Elastic constant C44, elastic constant C13 and formation energy across crystals that contain zinc

Computed with PET-OMat-S (UPET 0.3.1): elastic constant C44, elastic constant C13 and formation energy for 7 crystals that contain zinc.

\begin{tabular}{lrrrr}
\hline
crystal & structure & C44 (GPa) & C13 (GPa) & formation energy (eV/atom) \\
\hline
Mn2ZnCd & P4/mmm & 70 & 71.8 & 0.1638 \\
Zn5NiCu4 & P4/mmm & 78 & 110.6 & -0.1224 \\
Zn5Te4S & I4/mmm & 4 & 20.0 & -0.2180 \\
ZnFe2Co4Si & R-3m & 78 & 112.0 & -0.2510 \\
Zn5TeSe2S2 & I-4m2 & 37 & 45.0 & -0.6800 \\
Ca2ZnP2 & I4/mmm & 4 & 11.0 & -0.8726 \\
La2ZnP2Te & P-6m2 & 1 & 34.4 & -1.0587 \\
\hline
\end{tabular}

Where the formation energy is higher, the elastic constant C44 is mostly higher as well. An exception: Mn2ZnCd has a higher formation energy than ZnFe2Co4Si (0.1638 eV/atom, -0.2510 eV/atom), and still its elastic constant C44 is lower (70 GPa, 78 GPa). The highest formation energy belongs to Mn2ZnCd (0.1638 eV/atom) and the lowest to La2ZnP2Te (-1.0587 eV/atom). For the 3 entries that contain tellurium, the formation energy averages -0.6522 eV/atom. The remaining ones average -0.2706 eV/atom.

Whether every crystal here can actually be made is not something these calculations tell you. Some are purely hypothetical.